Electron affinity and minimum direct gap of films that contain oxygen from calculation

The following table reports calculated electron affinity and minimum direct gap for 8 films that contain oxygen, obtained with revPBE in GPAW. The crystal structures used in these calculations had been relaxed beforehand with PBEsol.

| crystal | crystal structure | film | electron affinity (eV) | minimum direct gap (eV) |
|---|---|---|---|---|
| SiGeN2O(001) | P2_1 | 4.8 Å | 3.585 | 2.94 |
| MgZnO2(11-20) | P3m1 | 8.2 Å | 3.410 | 2.21 |
| SiO2(100) | rutile | 6.3 Å | 3.713 | 4.72 |
| BaSrTiO4(100) | I4mm | 9.8 Å | 1.794 | 2.07 |
| TiO2(100) | P4_2/mnm | 11.5 Å | 5.448 | 2.03 |
| Li3Al2GaO6(100) | C2/m | 13.0 Å | 2.300 | 2.54 |
| ZrTiO4(100) | C2/m | 12.1 Å | 4.250 | 3.06 |
| Al2SiGeO7(010) | Cm | 11.8 Å | 3.897 | 3.17 |

Values of the electron affinity span the interval between 1.794 eV, found for BaSrTiO4(100), and 5.448 eV, found for TiO2(100). We find no evident connection between the minimum direct gap and the electron affinity for this set of crystals.